Here you find 19 films that contain germanium with their surface energy and mean nearest-neighbour distance, all calculated with PET-OMat-S using UPET 0.3.1.

| crystal | crystal structure | film | surface energy (J/m²) | mean nearest-neighbour distance (Å) |
|---|---|---|---|---|
| TiGe2O6(001) | C2/c | 7.9 Å | 1.358 | 1.77 |
| SiGeC(010) | Imm2 | 6.9 Å | 1.423 | 2.00 |
| CoNiSiGe(001) | P2_1 | 13.6 Å | 1.227 | 2.31 |
| NiPtSiGe(010) | Pmc2_1 | 17.7 Å | 1.501 | 2.36 |
| Ni2Ge(10-10) | P6_3/mmc | 3.4 Å | 1.524 | 2.37 |
| NiPdSiGe(010) | Pmn2_1 | 17.1 Å | 1.185 | 2.39 |
| CoIrGe2(100) | P2_1 | 9.5 Å | 1.329 | 2.39 |
| NiPtGe2(010) | Pmc2_1 | 17.9 Å | 1.449 | 2.42 |
| Pd2SiGe(100) | Pmn2_1 | 7.0 Å | 1.059 | 2.43 |
| RuGe(001) | P2_13 | 9.7 Å | 1.629 | 2.49 |
| PtGe(010) | Pnma | 7.4 Å | 1.018 | 2.49 |
| PdGe(001) | Pnma | 12.4 Å | 0.995 | 2.52 |
| TiSiGe(001) | C2/c | 8.6 Å | 1.467 | 2.55 |
| VMoGe4(010) | P2_1/m | 5.2 Å | 1.508 | 2.55 |
| ScVGe2(100) | Pmn2_1 | 5.6 Å | 1.104 | 2.56 |
| TiGe2(100) | Fddd | 6.2 Å | 1.476 | 2.57 |
| LaPd2Ge2(100) | I4/mmm | 4.3 Å | 0.979 | 2.58 |
| Ta3Si4Ge2(001) | C222 | 6.6 Å | 2.091 | 2.64 |
| GeTe(11-20) | R3m | 4.2 Å | 0.189 | 2.80 |

In this table, surface energy and mean nearest-neighbour distance are not related in any clear way. A similar surface energy does not guarantee a similar mean nearest-neighbour distance. For SiGeC(010) I get 1.423 J/m² and 2.00 Å, for NiPtGe2(010) 1.449 J/m² and 2.42 Å.